Calculations with rev-vdW-DF2 in VASP were carried out for 11 sheets that contain vanadium. The table lists the resulting work function, net spin moment per atom and mean nearest-neighbour distance.

| crystal | form | work function (eV) | net moment per atom (μB) | mean nearest-neighbour distance (Å) |
|---|---|---|---|---|
| VS2 | 2 layers | 6.183 | 0.276 | 2.3507 |
| HfVTe2S2 | single layer | 5.235 | 0.200 | 2.5468 |
| VTeSe | 2 layers | 5.035 | 0.293 | 2.5613 |
| VCl3 | single layer | 5.969 | 0.500 | 2.3688 |
| VTe2 | turned 180°, Te over a hollow | 5.177 | 0.298 | 2.7010 |
| VSnSe4 | 2 layers | 5.644 | 0.054 | 2.5217 |
| VBr3 | 2 layers | 5.728 | 0.500 | 2.5275 |
| HfVTe4 | single layer | 5.056 | 0.239 | 2.7728 |
| VFeBr6 | single layer | 5.975 | 0.765 | 2.5143 |
| VFe2Se4 | 2 layers | 4.957 | 0.889 | 2.4569 |
| VCrCl6 | 2 layers | 6.051 | 0.625 | 2.3481 |

The mean nearest-neighbour distance was largest for HfVTe4 (2.7728 Å) and smallest for VCrCl6 (2.3481 Å). A larger mean nearest-neighbour distance mostly went together with a smaller work function. Against the tendency, HfVTe2S2 shows a larger mean nearest-neighbour distance than VFe2Se4 (2.5468 Å vs. 2.4569 Å), while its work function is larger (5.235 eV vs. 4.957 eV).